The following table gives calculated values for 6 films that contain antimony. The minimum direct gap and electron affinity were computed with rev-vdW-DF2, and all runs were performed with CP2K 2026.2. Before the present calculations, PBE had been used to relax the crystal structures.

```
crystal             crystal structure    film  minimum direct gap (eV)  electron affinity (eV)
KSbSe2(001)                      P2/c  18.8 Å                     1.14                   3.870
Al2In3Sb3As2(100)                Imm2   4.4 Å                     0.98                   3.936
Al2Ga2Sb3As(11-20)                R3m  10.8 Å                     0.65                   4.153
GaSb(110)                 zinc blende   8.8 Å                     0.79                   4.183
LiSbSe2(010)                   P2_1/m  11.5 Å                     0.43                   4.715
Al2GaSbAs2(11-20)                P3m1   6.3 Å                     0.31                   4.987
```

The table shows a tendency for the minimum direct gap to decrease as the electron affinity increases, though not without exceptions. One departure from the trend concerns GaSb(110) and Al2Ga2Sb3As(11-20). With an electron affinity of 4.183 eV, GaSb(110) lies above Al2Ga2Sb3As(11-20) at 4.153 eV, but its minimum direct gap, 0.79 eV, is larger than that of Al2Ga2Sb3As(11-20), 0.65 eV. The electron affinity ranges from 3.870 eV for KSbSe2(001) to 4.987 eV for Al2GaSbAs2(11-20).